Calculated density of states near the Fermi level, formation energy and Fermi velocity for crystals that contain gallium

What follows is a table of 15 crystals that contain gallium. The density of states near the Fermi level, formation energy and Fermi velocity in it were calculated at the PBEsol level with CP2K.

| crystal | DOS within 0.2 eV of the Fermi level (states/eV per atom) | formation energy (eV/atom) | mean Fermi velocity (×10⁵ m/s) |
|---|---|---|---|
| GaFe (CsCl type) | 1.16 | -0.045 | 2.710 |
| Ti3Ga (I4/mmm) | 0.93 | -0.345 | 2.593 |
| GaAs (rock salt) | 0.55 | -0.054 | 9.818 |
| GaGe (NiAs type) | 0.45 | 0.123 | 11.407 |
| Ti2GaN (R3m) | 0.45 | -1.366 | 3.418 |
| LiGa2Ru (Heusler) | 0.41 | -0.324 | 7.185 |
| NbGaN2 (P3m1) | 0.40 | -0.562 | 3.822 |
| Ga2Ag (I4/mmm) | 0.40 | 0.009 | 10.866 |
| TiGa3 (I4/mmm) | 0.35 | -0.427 | 5.610 |
| GaInTeSe (P3m1) | 0.31 | -0.203 | 6.447 |
| GaN (WC type) | 0.28 | 0.326 | 5.068 |
| GaAuTeSe (P3m1) | 0.22 | -0.121 | 3.014 |
| LiGa (Fd-3m) | 0.18 | -0.353 | 5.154 |
| CsGaTeSe (Pmm2) | 0.18 | -0.565 | 3.376 |
| GaSbAsP (R3m) | 0.15 | 0.039 | 5.134 |

For these crystals, knowing the formation energy doesn't tell you much about the density of states near the Fermi level. The density of states near the Fermi level ranges from 0.15 states/eV per atom for GaSbAsP up to 1.16 states/eV per atom for GaFe.